This table holds calculated formation energy and mean nearest-neighbour distance for 8 crystals that contain tin, obtained with SevenNet-l3i5 in SevenNet 0.13.0. These calculations did not show whether all of these crystals can be made, and some exist only on paper.

```json
[
  {"crystal": "SnTe (WC type)", "formation energy (eV/atom)": -0.1800, "mean nearest-neighbour distance (Å)": 3.218},
  {"crystal": "Mg2SnPI3 (P4/mmm)", "formation energy (eV/atom)": -0.5947, "mean nearest-neighbour distance (Å)": 2.928},
  {"crystal": "LiAg2Sn (Heusler)", "formation energy (eV/atom)": -0.2366, "mean nearest-neighbour distance (Å)": 2.900},
  {"crystal": "Li2MgSn (Heusler)", "formation energy (eV/atom)": -0.3247, "mean nearest-neighbour distance (Å)": 2.890},
  {"crystal": "NiAuSn4 (P4/mmm)", "formation energy (eV/atom)": -0.1371, "mean nearest-neighbour distance (Å)": 2.784},
  {"crystal": "BaSnO3 (Imma)", "formation energy (eV/atom)": -2.1840, "mean nearest-neighbour distance (Å)": 2.267},
  {"crystal": "TiNbSn2O6 (P4/mmm)", "formation energy (eV/atom)": -2.0379, "mean nearest-neighbour distance (Å)": 2.149},
  {"crystal": "ScTaSn2O6 (Pmm2)", "formation energy (eV/atom)": -2.3010, "mean nearest-neighbour distance (Å)": 2.014}
]
```

The formation energy ranged from -2.3010 eV/atom for ScTaSn2O6 to -0.1371 eV/atom for NiAuSn4. Crystals with a larger mean nearest-neighbour distance mostly had a higher formation energy as well.

Mg2SnPI3 and NiAuSn4 went against this. Mg2SnPI3 had the larger mean nearest-neighbour distance, 2.928 Å against 2.784 Å, but its formation energy, -0.5947 eV/atom, was lower than the -0.1371 eV/atom of NiAuSn4. The mean formation energy was -2.1743 eV/atom for the 3 crystals that contain oxygen, against -0.2946 eV/atom for the rest.